### Maximum atomic spin moment and gap between filled and empty levels of point defects in crystals that contain aluminium

For 12 point defects in crystals that contain aluminium, maximum atomic spin moment and gap between filled and empty levels were calculated with r2SCAN using VASP 6.6.1. The results are listed below. Crystal structures were relaxed beforehand with LDA.

```
crystal    crystal structure                                                                defect  max. spin moment of an atom (μB)  gap between filled and empty levels (eV)
Sc2AlInN4               P2/m   Mn-doped, −0.5% biaxial strain in the (001) plane, cell of 32 atoms                               2.0                                     0.209
ScAlO3                   R-3                                          Sc vacancy, cell of 39 atoms                               0.4                                     0.000
Sc3AlInN5                R3m                                            Hg-doped, cell of 40 atoms                               0.1                                     0.000
AlBN2                  P-4m2  N vacancy, −1.2% biaxial strain in the (001) plane, cell of 63 atoms                               0.2                                     0.885
Al7GaN8                   Cm                            Al vacancy (site 6 of 7), cell of 31 atoms                               0.5                                     0.475
AlGa2InO6                 R3                                          In vacancy, cell of 39 atoms                               0.5                                     0.046
Al2CdTe4                 I-4                                            Sb-doped, cell of 35 atoms                               0.2                                     0.515
ScAlN2                   R3m                                             C-doped, cell of 28 atoms                               0.4                                     1.681
CsAlO2                 Fd-3m                                             N-doped, cell of 32 atoms                               0.5                                     0.000
GaAlN2                  P3m1                                      H interstitial, cell of 37 atoms                               0.3                                     0.103
GaAl3N4                 P3m1                            Al vacancy (site 2 of 3), cell of 31 atoms                               0.5                                     0.546
Mg2NbAlO6                 R3                                          Al vacancy, cell of 39 atoms                               0.4                                     0.331
```

The 4 entries that contain oxygen have an average gap between filled and empty levels of 0.094 eV, compared with 0.552 eV for all other entries. In this table, maximum atomic spin moment and gap between filled and empty levels show no clear relation.